Computed density of states near the Fermi level, outward shift of the neighbours and maximum shift of a host atom: point defects in crystals that contain platinum

This table holds calculated density of states near the Fermi level, outward shift of the neighbours and maximum shift of a host atom of 9 point defects in crystals that contain platinum. Method: rev-vdW-DF2, program: VASP.

```json
[
  {"crystal": "NiPtS2", "crystal structure": "R3m", "defect": "Pt vacancy, cell of 27 atoms", "DOS within 0.4 eV of the Fermi level (states/eV per atom)": 0.60, "mean outward shift of neighbours (Å)": -0.201, "max. shift of a host atom (Å)": 1.43},
  {"crystal": "PtSnSe4", "crystal structure": "P-3m1", "defect": "Se-on-Sn antisite, cell of 24 atoms", "DOS within 0.4 eV of the Fermi level (states/eV per atom)": 0.20, "mean outward shift of neighbours (Å)": -0.025, "max. shift of a host atom (Å)": 0.03},
  {"crystal": "Pt2TeSeS2", "crystal structure": "P3m1", "defect": "Pt-on-Se antisite, cell of 24 atoms", "DOS within 0.4 eV of the Fermi level (states/eV per atom)": 0.24, "mean outward shift of neighbours (Å)": -0.044, "max. shift of a host atom (Å)": 0.21},
  {"crystal": "Pt3Se4S2", "crystal structure": "C2/m", "defect": "Se-on-S antisite, cell of 27 atoms", "DOS within 0.4 eV of the Fermi level (states/eV per atom)": 0.25, "mean outward shift of neighbours (Å)": 0.017, "max. shift of a host atom (Å)": 0.04},
  {"crystal": "TaPtSe4", "crystal structure": "P-3m1", "defect": "Se-on-Pt antisite, cell of 24 atoms", "DOS within 0.4 eV of the Fermi level (states/eV per atom)": 0.35, "mean outward shift of neighbours (Å)": 0.125, "max. shift of a host atom (Å)": 0.13},
  {"crystal": "NiPtTe2", "crystal structure": "R3m", "defect": "Ni-on-Pt antisite, +1.5% biaxial strain in the (0001) plane, cell of 28 atoms", "DOS within 0.4 eV of the Fermi level (states/eV per atom)": 0.54, "mean outward shift of neighbours (Å)": -0.103, "max. shift of a host atom (Å)": 0.16},
  {"crystal": "PtSnTe4", "crystal structure": "P2/m", "defect": "Te-on-Pt antisite, cell of 24 atoms", "DOS within 0.4 eV of the Fermi level (states/eV per atom)": 0.46, "mean outward shift of neighbours (Å)": 0.311, "max. shift of a host atom (Å)": 0.38},
  {"crystal": "HfPtSe4", "crystal structure": "P-3m1", "defect": "Hf vacancy, cell of 23 atoms", "DOS within 0.4 eV of the Fermi level (states/eV per atom)": 0.43, "mean outward shift of neighbours (Å)": -0.013, "max. shift of a host atom (Å)": 0.05},
  {"crystal": "PtPBr", "crystal structure": "P3m1", "defect": "P vacancy, cell of 26 atoms", "DOS within 0.4 eV of the Fermi level (states/eV per atom)": 0.36, "mean outward shift of neighbours (Å)": 0.121, "max. shift of a host atom (Å)": 0.31}
]
```

The maximum shift of a host atom and the density of states near the Fermi level tend to rise together: a larger maximum shift of a host atom mostly comes with a higher density of states near the Fermi level. An exception: the Pt-on-Se antisite in Pt2TeSeS2 has a larger maximum shift of a host atom than the Hf vacancy in HfPtSe4 (0.21 Å against 0.05 Å), while its density of states near the Fermi level is lower (0.24 states/eV per atom against 0.43 states/eV per atom). A further exception: the P vacancy in PtPBr has a larger maximum shift of a host atom than the Ni-on-Pt antisite in NiPtTe2, 0.31 Å against 0.16 Å, but its density of states near the Fermi level is lower, 0.36 states/eV per atom against 0.54 states/eV per atom.